Listed below are 9 films that contain iodine together with their electron affinity and minimum direct gap. All values were calculated with LDA using VASP. All structures had been relaxed beforehand, with PBE.

```
crystal           crystal structure                     film  electron affinity (eV)  minimum direct gap (eV)
Sr2H3I(11-20)                 P-3m1                    6.4 Å                     1.7                      2.5
CsRbI2(11-20)                     –  11 Å, Rb at the surface                     2.2                      3.2
Cs2RbTlI4(11-20)                  –  11 Å, Tl at the surface                     2.2                      3.3
Cs2RbKI4(11-20)                   –   11 Å, K at the surface                     2.3                      3.2
Cs2RbNaI4(11-20)                  –  11 Å, Na at the surface                     2.5                      3.1
Mg2AsI(11-20)                   R3m                    8.8 Å                     4.1                      1.3
BiSeI(010)                     Pnma                    8.4 Å                     4.1                      1.9
LiGaAsI(11-20)                  R3m                   12.4 Å                     4.3                      1.0
Cs2SnI6(111)                  Fm-3m                    7.0 Å                     5.4                      0.6
```

Minimum direct gap and electron affinity tend to run in opposite directions: where the minimum direct gap is larger, the electron affinity is mostly smaller. An exception is found for Cs2RbKI4(11-20) and Sr2H3I(11-20): the minimum direct gap of Cs2RbKI4(11-20) is larger (3.2 eV against 2.5 eV), yet its electron affinity is larger (2.3 eV against 1.7 eV).